Computed density of states near the Fermi level and mean nearest-neighbour distance of selected films with (110) faces

The following table summarises density of states near the Fermi level and mean nearest-neighbour distance for 19 films with (110) faces. The values were computed in GPAW 26.7.0 at the PBEsol level.

| crystal | crystal structure | film | DOS within 0.2 eV of the Fermi level (states/eV per atom) | mean nearest-neighbour distance (Å) |
|---|---|---|---|---|
| Nb6C5(110) | C2/m | 4.5 Å | 0.72 | 2.063 |
| CoSi2(110) | fluorite | 9.4 Å | 0.55 | 2.293 |
| TiVMnCo(110) | P4mm | 8.2 Å | 0.84 | 2.373 |
| Fe2CoRh(110) | P4/mmm | 4.1 Å | 0.72 | 2.384 |
| FeCo(110) | CsCl type | 9.9 Å | 0.66 | 2.397 |
| TiAlCoCu(110) | Pmm2 | 8.7 Å | 1.00 | 2.409 |
| Al4Co3Ru(110) | P4/mmm | 6.1 Å | 1.02 | 2.443 |
| Al2CuRu(110) | Cmme | 8.6 Å | 0.51 | 2.503 |
| Sc3In2S5(110) | – | 9 Å, In at the surface | 0.34 | 2.569 |
| TaAlOs2(110) | Heusler | 6.5 Å | 0.82 | 2.606 |
| Nb2GaRh(110) | Pmmm | 4.6 Å | 1.15 | 2.653 |
| MgCuBi(110) | half-Heusler | 9.0 Å | 0.20 | 2.671 |
| Ti2AlGa(110) | Pmmm | 6.9 Å | 1.17 | 2.737 |
| Li2InAg(110) | F-43m | 11.5 Å | 0.41 | 2.738 |
| BaGe2(110) | I4_1/amd | 5.0 Å | 0.27 | 2.753 |
| Li2CdGe(110) | Heusler | 4.5 Å | 0.30 | 2.787 |
| LiPb(110) | CsCl type | 12.4 Å | 0.34 | 3.028 |
| Sr2Ca5(110) | – | 14 Å, Sr at the surface | 1.44 | 3.820 |
| Ba3Sr(110) | Fm-3m | 6.8 Å | 1.46 | 4.040 |

For the crystals listed, the density of states near the Fermi level shows no clear dependence on the mean nearest-neighbour distance. Nearly equal values of the mean nearest-neighbour distance are found for Ti2AlGa(110) and BaGe2(110) (2.737 Å, 2.753 Å), but the density of states near the Fermi level is clearly different (1.17 states/eV per atom against 0.27 states/eV per atom).